# Band gaps for a set of crystals that contain oxygen

For this exercise I calculated the band gaps of 13 crystals that contain oxygen with HSE06@PBE, running GPAW, and collected the results in the table below. I took crystal structures that had already been relaxed with r2SCAN. The mean atomic mass column is taken from the formula, not from the calculations.

```
crystal               band gap (eV)  mean atomic mass (u)
Si3C2O10 (C2)                   7.8                    18
SiO2 (Pccn)                     7.6                    20
ZrSi3O8 (P3)                    6.8                    25
Si3GeO8 (P3m1)                  6.7                    24
HfGeO4 (P6_3mc)                 6.3                    53
ZrHf4GeO12 (I222)               6.1                    59
Na2CO3 (C2/m)                   6.0                    18
CaO (rock salt)                 5.6                    28
Li2ZrWO6 (R3)                   5.1                    38
Zn4SiGeO8 (P3m1)                3.8                    35
Ta2O5 (I4/mmm)                  3.5                    63
Ba4Sn5PbO15 (P4/mmm)            2.6                    64
NaPb2BiO6 (P4mm)                1.4                    74
```

- A larger band gap tends to come with a lower mean atomic mass here, although the pattern is not strict.
- Among the exceptions I count ZrSi3O8 and Na2CO3. Here the crystal with the larger band gap, ZrSi3O8 (6.8 eV against 6.0 eV), has the higher mean atomic mass (25 u against 18 u).
- Of all entries, Si3C2O10 has the largest band gap, at 7.8 eV, and NaPb2BiO6 the smallest, at 1.4 eV.